I ran PET-OMat-S calculations in UPET 0.3.1 for 11 crystals with the cubic perovskite structure, and the table gives the Debye temperature, minimum optical phonon frequency and lattice parameter a that came out of them.

```
crystal	elastic Debye temperature (K)	min. optical phonon at Γ (cm⁻¹)	a (Å)
BaSnO3	480.1	118.21	4.19
SrTiO3	665.6	-130.96	3.94
LaTlO3	289.7	-215.12	4.30
CsBaI3	84.8	-27.21	6.79
BaTiO3	587.1	-254.49	4.03
PbTiO3	476.0	-191.01	3.97
FeBiTe3	110.7	-101.75	5.12
HfPbO3	402.6	-101.98	4.15
CaTiO3	746.6	-144.80	3.89
LaAlO3	656.4	134.61	3.81
YVO3	488.7	-174.05	3.89
```

The highest Debye temperature in the table belongs to CaTiO3, at 746.6 K, and the lowest to CsBaI3, at 84.8 K. A higher Debye temperature usually goes with a smaller lattice parameter a here. Compare SrTiO3 with YVO3. Although SrTiO3 has the higher Debye temperature, 665.6 K against 488.7 K, its lattice parameter a of 3.94 Å is larger than that of YVO3, 3.89 Å. Before reading the table, keep in mind that a negative frequency is my way of recording an imaginary one. If a structure shows an imaginary frequency, it is not stable in this form.